Here you will find 9 films that contain indium with their band gap, electron affinity and ionisation energy, each value calculated using r2SCAN as implemented in VASP 6.6.1. The crystal structures were relaxed beforehand with PBEsol, a different method from the one used for the values here.

```
crystal             crystal structure    film  band gap (eV)  electron affinity (eV)  ionisation energy (eV)
InBr(010)                        Cmcm  12.1 Å            1.3                   3.057                    4.37
InSb(10-10)                  wurtzite   4.0 Å            1.4                   3.583                    5.00
InAlN2(010)                    Pna2_1  13.3 Å            1.7                   4.030                    5.77
InTe(101)                      I4/mcm   8.1 Å            0.3                   4.000                    4.31
Al2GaIn3As3P3(010)                 Cm  12.3 Å            1.4                   4.032                    5.46
AlIn4As5(100)                   I-4m2   4.3 Å            1.8                   3.548                    5.35
In3SbAsP(010)                    Imm2   8.7 Å            1.0                   3.911                    4.90
In2PN(11-20)                      R3m   5.7 Å            0.6                   4.537                    5.18
InN(10-10)                   wurtzite   6.1 Å            0.8                   4.516                    5.30
```

At 1.8 eV, AlIn4As5(100) tops the table in band gap, while InTe(101) sits at the bottom with 0.3 eV. As a rough rule in this set, the larger the band gap, the higher the ionisation energy, with some pairs breaking the pattern. There are exceptions, InBr(010) among them. Its band gap (1.3 eV) is larger than that of In2PN(11-20) (0.6 eV), while its ionisation energy (4.37 eV) is lower than that of In2PN(11-20) (5.18 eV). Among these crystals, 3 contain aluminium. Their mean band gap is 1.6 eV, while the rest have a mean band gap of 0.9 eV.